### Calculated elastic constant C13, volume per atom and density for crystals of space group I4/mmm that contain copper

For 11 crystals of space group I4/mmm that contain copper, the elastic constant C13, volume per atom and density were calculated with MACE-MPA-0 in MACE. The results are listed in the table below. The mean atomic mass is not a calculated result. It follows directly from the chemical formula.

| crystal | mean atomic mass (u) | C13 (GPa) | volume per atom (Å³) | density (g/cm³) |
|---|---|---|---|---|
| ScCu2PS2 | 45 | 47 | 18.4 | 4.03 |
| CuPt8 | 180 | 213 | 15.3 | 19.62 |
| Co2Cu2Ru | 69 | 148 | 12.0 | 9.54 |
| YCu2PS2 | 52 | 34 | 20.8 | 4.13 |
| Ba2La2CuO6 | 65 | 62 | 17.3 | 6.21 |
| Ce2CuO4 | 58 | 73 | 13.4 | 7.20 |
| Al2Cu | 39 | 67 | 14.6 | 4.46 |
| Fe5Cu3 | 59 | 130 | 12.0 | 8.16 |
| Al6Cu2Ru | 43 | 82 | 16.5 | 4.36 |
| Al3Cu4 | 48 | 101 | 13.2 | 6.00 |
| CuIr2 | 149 | 188 | 13.8 | 17.98 |

- Crystals with a higher density tend to have a higher elastic constant C13.
- Ba2La2CuO6 and Al6Cu2Ru run against this tendency. Although the density of Ba2La2CuO6 is higher, 6.21 g/cm³ as against 4.36 g/cm³, its elastic constant C13 (62 GPa) is lower than that of Al6Cu2Ru (82 GPa).
- The tendency is also broken by Ce2CuO4 and Al3Cu4. Although the density of Ce2CuO4 is higher, at 7.20 g/cm³ against 6.00 g/cm³, its elastic constant C13 of 73 GPa is lower than the 101 GPa of Al3Cu4.